Calculations with r2SCAN+SOC in the unnamed plane-wave code gave the density of states near the Fermi level and mean nearest-neighbour distance of 8 films with (10-10) faces. The table shows the results.

| crystal | crystal structure | film | DOS within 0.2 eV of the Fermi level (states/eV per atom) | mean nearest-neighbour distance (Å) |
|---|---|---|---|---|
| AgPtBi2(10-10) | P-3m1 | 7.7 Å | 0.55 | 2.802 |
| Ti2ReWSi2(10-10) | – | 8 Å, W at the surface | 0.79 | 2.490 |
| Ti2ReMoSi2(10-10) | – | 8 Å, Mo at the surface | 0.84 | 2.481 |
| TiReSi(10-10) | – | 8 Å, Re at the surface | 0.70 | 2.480 |
| TaN(10-10) | P-62m | 11.9 Å | 0.33 | 2.080 |
| Ta3Nb2N5(10-10) | – | 7 Å, Nb at the surface | 0.41 | 2.073 |
| Ta3V2N5(10-10) | – | 7 Å, V at the surface | 0.49 | 2.021 |
| WB3(10-10) | R-3m | 4.5 Å | 0.34 | 1.794 |

Of all crystals here, Ti2ReMoSi2(10-10) has the highest density of states near the Fermi level, with 0.84 states/eV per atom. At the other end is TaN(10-10), with 0.33 states/eV per atom. Crystals with a higher density of states near the Fermi level mostly have a larger mean nearest-neighbour distance as well. Ti2ReMoSi2(10-10) and AgPtBi2(10-10) go against this trend. Ti2ReMoSi2(10-10) has the higher density of states near the Fermi level of the two, 0.84 states/eV per atom against 0.55 states/eV per atom. Yet its mean nearest-neighbour distance is smaller: 2.481 Å against 2.802 Å. Ta3V2N5(10-10) and TaN(10-10) are another exception. Ta3V2N5(10-10) has the higher density of states near the Fermi level, with 0.49 states/eV per atom against 0.33 states/eV per atom. Yet its mean nearest-neighbour distance is smaller than that of TaN(10-10), with 2.021 Å against 2.080 Å.